This table covers maximum shift of a host atom, defect formation energy and maximum gap near the Fermi level for 10 point defects in crystals that contain silver. The numbers come from calculations. They were run in VASP 6.6.1 with r2SCAN.

```
crystal	crystal structure	defect	max. shift of a host atom (Å)	defect formation energy (eV)	max. gap near the Fermi level (eV)
Cs2AgBiF6	Fm-3m	Cs vacancy, cell of 29 atoms	0.2	4.5	3.4
AgReO4	I4_1/a	Ag vacancy, cell of 23 atoms	0.3	1.9	2.5
AgGaS2	I-42d	Ag vacancy, cell of 31 atoms	0.1	1.2	1.7
GaCd2AgSe4	Pmn2_1	Se vacancy (site 2 of 3), cell of 31 atoms	1.4	2.7	1.3
AgBr	rock salt	Ag interstitial, cell of 33 atoms	0.3	1.9	0.9
Cu3AgO2	R-3m	Ag-on-Cu antisite, cell of 24 atoms	0.2	0.6	0.9
CdAg2GeTe4	I-4	Cd-on-Ge antisite, cell of 32 atoms	0.2	0.1	0.6
InAgS2	I-42d	In-on-Ag antisite, cell of 32 atoms	0.3	1.0	0.4
CuAgS	Cmcm	S-on-Ag antisite, cell of 24 atoms	0.6	0.9	0.3
SrAgAs	P6_3/mmc	As-on-Ag antisite, cell of 24 atoms	0.1	0.7	0.3
```

The maximum gap near the Fermi level tends to follow the defect formation energy. Crystals whose defect formation energy is higher mostly have a maximum gap near the Fermi level that is larger. An exception is the In-on-Ag antisite in InAgS2 compared with the Ag-on-Cu antisite in Cu3AgO2. Its defect formation energy is higher: 1.0 eV versus 0.6 eV. Its maximum gap near the Fermi level is smaller: 0.4 eV versus 0.9 eV. The defects are neutral. Their energies refer to atoms exchanged with the pure elements.